The electron affinity and band gap of 10 films that contain lead are shown below. They were computed with VASP at the rev-vdW-DF2 level.

| crystal | film | electron affinity (eV) | band gap (eV) |
|---|---|---|---|
| Pb2Cl3F(001) | 9 Å, F at the surface | 2.78 | 3.8 |
| PbCl2(001) | 9 Å, Cl at the surface | 3.59 | 3.3 |
| Pb2BrCl3(001) | 9 Å, Br at the surface | 3.67 | 3.1 |
| PbS(110) | 8 Å, Pb at the surface | 3.56 | 1.3 |
| PbSnS2(110) | 8 Å, Sn at the surface | 4.03 | 1.1 |
| MgSn2PbS4(110) | 12 Å, Mg at the surface | 3.39 | 1.1 |
| GePbS2(110) | 8 Å, Ge at the surface | 4.71 | 0.8 |
| ZnPbS2(110) | 8 Å, Zn at the surface | 5.29 | 0.5 |
| GePbTe2(100) | 12 Å, Pb at the surface | 3.68 | 0.4 |
| CdPb2Se3(110) | 13 Å, Cd at the surface | 5.10 | 0.2 |

The smallest electron affinity is found for Pb2Cl3F(001), with 2.78 eV. The largest is found for ZnPbS2(110), with 5.29 eV. Crystals with a larger electron affinity mostly have a smaller band gap. Pb2BrCl3(001) goes against this tendency when set beside MgSn2PbS4(110). Its electron affinity is larger (3.67 eV against 3.39 eV). Its band gap is larger (3.1 eV against 1.1 eV). The mean electron affinity is 3.35 eV for the 3 crystals that contain chlorine. It is 4.25 eV for the rest. With an electron affinity of 3.67 eV, Pb2BrCl3(001) is close to GePbTe2(100) at 3.68 eV. Yet the band gap of Pb2BrCl3(001) is 3.1 eV, against 0.4 eV for GePbTe2(100).